The table lists minimum direct gaps for 18 crystals of space group Cm, calculated with PBE in CP2K. The calculations use structures relaxed with r2SCAN. Mean atomic masses follow from the chemical formulas and are not results of the calculations.

```
crystal,mean atomic mass (u),minimum direct gap (eV)
ZnCdHgTe3,126.86,0.22
La5LuO9,67.57,3.94
La5ScO9,58.90,3.85
Y2HfGeO7,49.18,2.26
Sc2GaIn2N5,45.93,1.91
Y2HfSiO7,45.13,4.85
ZrHfTi2O8,41.12,2.93
AlInO3,37.96,1.81
AlGa2InO6,37.72,2.12
MgZr2ZnO6,36.81,2.88
Y2AlBN4,33.95,2.24
Y2TiSiO7,33.25,4.41
MgZnGe2O6,33.09,0.67
Sc3Al2InN6,32.31,2.25
MgZnO2,30.42,1.78
YSc3Al2N6,30.15,2.68
ZnSiO3,28.29,0.95
ScAlO3,23.99,2.99
```

There is no evident relation between the mean atomic mass and the minimum direct gap among the crystals listed. Y2HfSiO7 has the largest minimum direct gap in the table, 4.85 eV. The smallest minimum direct gap, 0.22 eV, belongs to ZnCdHgTe3.